For 13 crystals that contain bromine we calculated the formation energy, volume per atom and elastic constant C33 with PET-OMAD-S, using UPET, and collected the results in the table below.

| crystal | formation energy (eV/atom) | volume per atom (Å³) | C33 (GPa) |
|---|---|---|---|
| CsSnI2Br (P4/mmm) | −1.16 | 43.19 | 45.86 |
| K4PBr (R-3m) | −0.72 | 39.52 | 14.50 |
| K2IBr (P4/mmm) | −1.70 | 39.34 | 30.82 |
| Tl2IBr (P4/mmm) | −0.78 | 38.16 | 46.82 |
| Cs2InAuBr6 (P4/mmm) | −1.17 | 32.63 | 45.97 |
| Cs2ScCuBr6 (P4/mmm) | −1.55 | 30.55 | 17.39 |
| KSn2AsBr2 (P-6m2) | −0.77 | 29.91 | 63.00 |
| Ca6As2Br3Cl3 (P-4m2) | −1.96 | 27.49 | 92.34 |
| ZnHgAsBr (R3m) | −0.26 | 26.82 | 69.60 |
| Mg2BrCl3 (P-6m2) | −1.63 | 26.42 | 134.61 |
| Mg2PbPBr3 (P4/mmm) | −0.90 | 26.02 | 81.87 |
| SrLi4Se2Br2 (P4/mmm) | −1.48 | 24.96 | 39.41 |
| AlSnBrN2 (I-4m2) | −0.23 | 15.53 | 248.90 |

The volume per atom and the elastic constant C33 mostly move in opposite directions: a larger volume per atom usually comes with a lower elastic constant C33. Compare KSn2AsBr2 with SrLi4Se2Br2. Although KSn2AsBr2 has the larger volume per atom (29.91 Å³, against 24.96 Å³), its elastic constant C33 of 63.00 GPa is higher than the 39.41 GPa of SrLi4Se2Br2. Compare CsSnI2Br with Cs2ScCuBr6 as well: CsSnI2Br has the larger volume per atom of the two, 43.19 Å³ against 30.55 Å³, and still its elastic constant C33, 45.86 GPa, is higher than the 17.39 GPa found for Cs2ScCuBr6. Of the crystals in the table, 3 contain tin. Their elastic constant C33 averages 119.25 GPa, while the other crystals average 57.33 GPa. The elastic constant C33 ranges from 14.50 GPa for K4PBr to 248.90 GPa for AlSnBrN2. Whether all of these crystals can be made is not something these calculations show. A few of them exist only on paper.